We calculated the transverse speed of sound, mean nearest-neighbour distance, band gap and formation energy of 11 crystals that contain gallium with r2SCAN in VASP and list the results below.

```json
[
  {"crystal": "Ga4SbP3 (Amm2)", "transverse speed of sound (km/s)": 3.267, "mean nearest-neighbour distance (Å)": 2.3951, "band gap (eV)": 0.44, "formation energy (eV/atom)": -0.3755},
  {"crystal": "Al3GaRu2 (C2)", "transverse speed of sound (km/s)": 3.977, "mean nearest-neighbour distance (Å)": 2.5643, "band gap (eV)": 0.20, "formation energy (eV/atom)": -0.7010},
  {"crystal": "Al3GaSb4 (Amm2)", "transverse speed of sound (km/s)": 2.708, "mean nearest-neighbour distance (Å)": 2.6695, "band gap (eV)": 0.81, "formation energy (eV/atom)": -0.2480},
  {"crystal": "Mg3GaAs (Pm-3m)", "transverse speed of sound (km/s)": 2.591, "mean nearest-neighbour distance (Å)": 2.6860, "band gap (eV)": 0.00, "formation energy (eV/atom)": 0.0335},
  {"crystal": "GaAgHg2S4 (I-42m)", "transverse speed of sound (km/s)": 1.666, "mean nearest-neighbour distance (Å)": 2.3935, "band gap (eV)": 0.52, "formation energy (eV/atom)": -0.4138},
  {"crystal": "Cs2AlGaS4 (C2)", "transverse speed of sound (km/s)": 1.604, "mean nearest-neighbour distance (Å)": 2.6193, "band gap (eV)": 3.80, "formation energy (eV/atom)": -1.4118},
  {"crystal": "Y3GaN4 (R-3m)", "transverse speed of sound (km/s)": 3.349, "mean nearest-neighbour distance (Å)": 2.3527, "band gap (eV)": 1.10, "formation energy (eV/atom)": -1.4926},
  {"crystal": "AlGaO3 (R3c)", "transverse speed of sound (km/s)": 5.030, "mean nearest-neighbour distance (Å)": 1.8799, "band gap (eV)": 4.74, "formation energy (eV/atom)": -2.7294},
  {"crystal": "AlGa3O6 (R3)", "transverse speed of sound (km/s)": 4.480, "mean nearest-neighbour distance (Å)": 1.9048, "band gap (eV)": 4.14, "formation energy (eV/atom)": -2.4112},
  {"crystal": "AlGa2InSb4 (Cm)", "transverse speed of sound (km/s)": 2.417, "mean nearest-neighbour distance (Å)": 2.6766, "band gap (eV)": 0.54, "formation energy (eV/atom)": -0.2296},
  {"crystal": "MgGa2O4 (spinel)", "transverse speed of sound (km/s)": 4.085, "mean nearest-neighbour distance (Å)": 1.9768, "band gap (eV)": 4.05, "formation energy (eV/atom)": -2.4117}
]
```

AlGaO3 has the highest transverse speed of sound in the table, at 5.030 km/s, and Cs2AlGaS4 the lowest, at 1.604 km/s. Crystals with a larger mean nearest-neighbour distance tend to have a lower transverse speed of sound. Al3GaSb4 is an exception: its mean nearest-neighbour distance is larger than that of GaAgHg2S4 (2.6695 Å against 2.3935 Å), yet its transverse speed of sound is higher (2.708 km/s against 1.666 km/s). Although the mean nearest-neighbour distance is almost equal for the two crystals (2.3951 Å for Ga4SbP3, 2.3935 Å for GaAgHg2S4), they differ clearly in transverse speed of sound (3.267 km/s against 1.666 km/s).